Here we compare 13 sheets that contain tantalum by their work function and mean nearest-neighbour distance. Every value comes from a PBEsol calculation in the unnamed code.

| crystal | work function (eV) | mean nearest-neighbour distance (Å) |
|---|---|---|
| TaRhSe4 | 4.98 | 2.49 |
| Ta2W2MoS10 | 5.80 | 2.41 |
| TaWMoS6 | 5.77 | 2.40 |
| Ta2NiTe5 | 4.63 | 2.63 |
| Ta3MoS8 | 5.99 | 2.43 |
| Ta4ReS10 | 5.75 | 2.42 |
| TaRhTe4 | 4.49 | 2.68 |
| TaSn2SeS5 | 5.72 | 2.48 |
| TaMoS4 | 6.02 | 2.41 |
| Ta2NiS5 | 5.50 | 2.33 |
| TaW2Se3S3 | 5.45 | 2.44 |
| TiTa4S10 | 5.99 | 2.44 |
| Ta2NiSe5 | 4.95 | 2.45 |

Sort the crystals by mean nearest-neighbour distance, and their work functions mostly run the other way. The trend does not hold for TiTa4S10 and Ta2NiS5. The mean nearest-neighbour distance of TiTa4S10 (2.44 Å) exceeds that of Ta2NiS5 (2.33 Å), while the work function of TiTa4S10 (5.99 eV) is larger than the 5.50 eV of Ta2NiS5.